The table lists density of states near the Fermi level, work function, surface energy and mean nearest-neighbour distance for 9 films with (010) faces. All values were calculated with r2SCAN in the unnamed plane-wave code.

| crystal | crystal structure | film | DOS within 0.2 eV of the Fermi level (states/eV per atom) | work function (eV) | surface energy (J/m²) | mean nearest-neighbour distance (Å) |
|---|---|---|---|---|---|---|
| TiNb3O8(010) | Cmmm | 6.9 Å | 0.66 | 3.97 | 0.9 | 1.93 |
| Ti2CrN3(010) | Immm | 8.3 Å | 0.27 | 3.17 | 1.3 | 2.04 |
| TaNb2CN2(010) | Imm2 | 8.8 Å | 0.32 | 2.84 | 1.5 | 2.14 |
| CoNiSiGe(010) | Pmn2_1 | 10.5 Å | 0.65 | 4.75 | 2.3 | 2.29 |
| GaCoCuAs(010) | Pmn2_1 | 11.5 Å | 0.54 | 4.58 | 1.7 | 2.36 |
| TiSi(010) | Pnma | 9.1 Å | 0.51 | 3.94 | 2.0 | 2.45 |
| NiCu2(010) | Immm | 10.6 Å | 0.70 | 4.77 | 2.1 | 2.46 |
| W3Mo(010) | Cmmm | 4.5 Å | 0.86 | 4.60 | 3.2 | 2.59 |
| Mg3ZnIn2(010) | P-62m | 19.9 Å | 0.34 | 3.65 | 0.6 | 2.96 |

In most pairs of crystals, the one with the higher surface energy also has the larger work function. The tendency fails for TaNb2CN2(010) and TiNb3O8(010). The surface energy is 1.5 J/m² for TaNb2CN2(010) and 0.9 J/m² for TiNb3O8(010). The work function is 2.84 eV for TaNb2CN2(010) and 3.97 eV for TiNb3O8(010), so that of TaNb2CN2(010) is smaller.

The comparison of W3Mo(010) with NiCu2(010) gives one more exception. The surface energy is 3.2 J/m² for W3Mo(010) and 2.1 J/m² for NiCu2(010), so W3Mo(010) has the higher value. The work function is 4.60 eV for W3Mo(010) and 4.77 eV for NiCu2(010), which makes it smaller for W3Mo(010). The surface energy ranges from 0.6 J/m² for Mg3ZnIn2(010) to 3.2 J/m² for W3Mo(010).